The effective electron mass and mean nearest-neighbour distance of crystals that contain potassium

Below you will find 8 crystals that contain potassium. Their effective electron mass and mean nearest-neighbour distance were calculated with PBE, and VASP was the program used.

```
crystal    structure  electron mass (mₑ)  mean nearest-neighbour distance (Å)
CsKSnH6O6         R3                0.44                                 1.32
KLi2AgF4         I-4                0.67                                 2.05
KLiNbBiO6         R3                0.47                                 2.06
K2GeO3          C2/c                0.52                                 2.07
K2SnCl6       P4/mnc                0.70                                 2.66
KAu2Br3         Cmcm                0.88                                 2.67
K4ZnAsP          R3m                0.25                                 2.89
K2Pd3Te4        Fddd                0.46                                 2.90
```

It is worth checking whether effective electron mass and mean nearest-neighbour distance are related. For these crystals, no clear link can be seen. Looking down the column, K2Pd3Te4 has the largest mean nearest-neighbour distance in the table (2.90 Å), while CsKSnH6O6 has the smallest (1.32 Å).